# Calculated degree of spin polarisation near the Fermi level and elastic constant C13 of crystals of space group P4/mmm that contain oxygen

Each of the 6 crystals of space group P4/mmm that contain oxygen below is given with its degree of spin polarisation near the Fermi level and elastic constant C13. These were calculated with PBEsol in VASP.

```
crystal,degree of spin polarisation (%),C13 (GPa)
MgCu3O4,14.52,167.3
Ba2NbVO6,38.93,87.0
FePbO2,64.73,86.2
LiVO2,57.21,82.2
SrCrO2,71.06,71.6
MgFeO2,59.04,36.2
```

Of these crystals, SrCrO2 has the highest degree of spin polarisation near the Fermi level, at 71.06 %. MgCu3O4 has the lowest degree of spin polarisation near the Fermi level, at 14.52 %. Most pairs of crystals follow one pattern. The one with the higher degree of spin polarisation near the Fermi level has the lower elastic constant C13. This does not hold for FePbO2 and LiVO2. FePbO2 has the higher degree of spin polarisation near the Fermi level of the two, 64.73 % against 57.21 %. Its elastic constant C13 of 86.2 GPa is higher than the 82.2 GPa of LiVO2.